# Computed band gaps for crystals that contain carbon

This table collects calculated band gaps for 9 crystals that contain carbon, obtained with PBE in PySCF. The mean atomic mass follows from the chemical formula alone.

```
crystal	structure	mean atomic mass (u)	band gap (eV)
Si3GeC4	P3m1	26	2.040
Si3PbC4	P3m1	42	0.496
Si7GeC8	P3m1	23	1.936
TaNbC2	P4/mmm	74	0.000
SiCO4	P321	17	5.804
TaSiSnC	Pmm2	85	0.000
TaSiC2	P3m1	58	0.000
Si3SnC4	P3m1	31	1.121
TiW4CN4	P3m1	85	0.000
```

Replacing one element by the next in its group decreases the band gap each time: Si3GeC4 2.040 eV, Si3SnC4 1.121 eV, Si3PbC4 0.496 eV. In general, the band gap is smaller where the mean atomic mass is higher. An exception appears when Si3GeC4 is compared with Si7GeC8. With a mean atomic mass of 26 u against 23 u, Si3GeC4 has the higher mean atomic mass, while its band gap (2.040 eV) is larger than that of Si7GeC8 (1.936 eV). The band gaps from PBE usually fall below the measured band gaps.